### Calculated elastic constant C13, elastic constant C33 and refractive index of crystals that contain oxygen

The elastic constant C13, elastic constant C33 and refractive index of 9 crystals that contain oxygen are given below. These values come from calculations with PBEsol in VASP. One column is not a calculated result. The mean atomic mass follows from the formula of each crystal.

| crystal | structure | C13 (GPa) | mean atomic mass (u) | C33 (GPa) | long-wavelength refractive index |
|---|---|---|---|---|---|
| ScInBi2O6 | R-3 | 44.0 | 67.4 | 138 | 2.4 |
| Sc2O3 | P-3m1 | 129.4 | 27.6 | 217 | 2.3 |
| BaLaAlO4 | I4mm | 104.2 | 52.5 | 234 | 2.1 |
| Y2ScAlO6 | R3 | 87.7 | 34.6 | 171 | 2.1 |
| VGa3O7 | R3m | 117.3 | 33.8 | 233 | 2.0 |
| LuYAl2O6 | R3 | 121.6 | 41.4 | 242 | 2.0 |
| ScInW2O8 | P-3m1 | 20.3 | 54.6 | 40 | 1.9 |
| CO2 | I-42d | 121.8 | 14.7 | 303 | 1.8 |
| LiBrO3 | R3m | -3.8 | 27.0 | 26 | 1.7 |

The elastic constant C13 ranges from -3.8 GPa for LiBrO3 to 129.4 GPa for Sc2O3. So Sc2O3 has the highest value, and LiBrO3 has the lowest. Next we compare the elastic constant C33 with the elastic constant C13. Crystals with a higher elastic constant C33 mostly have a higher elastic constant C13 as well. An example against the trend is BaLaAlO4 compared with Sc2O3. With 234 GPa against 217 GPa, BaLaAlO4 has the higher elastic constant C33. Its elastic constant C13, however, is lower: 104.2 GPa against 129.4 GPa.